Here the calculated mean nearest-neighbour distance and band gap are shown for 6 crystals that contain silicon. The values come from PBE calculations carried out in Quantum ESPRESSO. The mean atomic mass in the table is not a result of the calculations. It follows directly from the chemical formula.

| crystal | mean atomic mass (u) | mean nearest-neighbour distance (Å) | band gap (eV) |
|---|---|---|---|
| Ca2SiO4 (I4/mmm) | 25 | 1.954 | 4.4 |
| Si7Ge (P-43m) | 34 | 2.377 | 0.4 |
| CaMnSi (P4/nmm) | 41 | 2.600 | 0.0 |
| FeSi (CsCl type) | 42 | 2.389 | 0.0 |
| SiSnC2 (P-4m2) | 43 | 1.997 | 1.1 |
| Ru5Si2Ge (P2/m) | 79 | 2.455 | 0.0 |

Across most of the table, the crystals with a larger band gap are the ones with a smaller mean nearest-neighbour distance.

The band gaps obtained with PBE usually fall below those found in measurements.